Distance to the site's neighbours and change in volume per atom in point defects in crystals that contain magnesium

Calculations with SevenNet-0 in SevenNet 0.13.0 provide the distance to the site's neighbours and change in volume per atom of the 7 point defects in crystals that contain magnesium compiled below.

<table>
<tr><th>crystal</th><th>crystal structure</th><th>defect</th><th>mean distance to neighbours (Å)</th><th>change in volume (%)</th></tr>
<tr><td>Mg3ZnSi4N8</td><td>P1</td><td>6.25% O</td><td>1.8122</td><td>1.28</td></tr>
<tr><td>MgSnSb2</td><td>R3m</td><td>14.3% Cu</td><td>2.5895</td><td>-2.15</td></tr>
<tr><td>LiMg7</td><td>P-6m2</td><td>Cu-doped, +0.5% biaxial strain in the (0001) plane, cell of 24 atoms</td><td>3.0667</td><td>-2.49</td></tr>
<tr><td>MgRh2O4</td><td>spinel</td><td>Cu-doped, cell of 56 atoms</td><td>2.0527</td><td>-0.11</td></tr>
<tr><td>KNaMg2F6</td><td>P4/mmm</td><td>8.33% O</td><td>2.0436</td><td>1.15</td></tr>
<tr><td>MgZnF4</td><td>P-42_1m</td><td>Li-doped, cell of 24 atoms</td><td>2.0903</td><td>-0.60</td></tr>
<tr><td>MgF2</td><td>Pa-3</td><td>12.5% Cu</td><td>2.0483</td><td>0.61</td></tr>
</table>

With 3.0667 Å, Cu-doped LiMg7 shows the largest distance to the site's neighbours of the crystals listed, whereas Mg3ZnSi4N8 with 6.25% O shows the smallest distance to the site's neighbours, 1.8122 Å. Without exception, the order of the crystals by change in volume per atom is the inverse of their order by distance to the site's neighbours.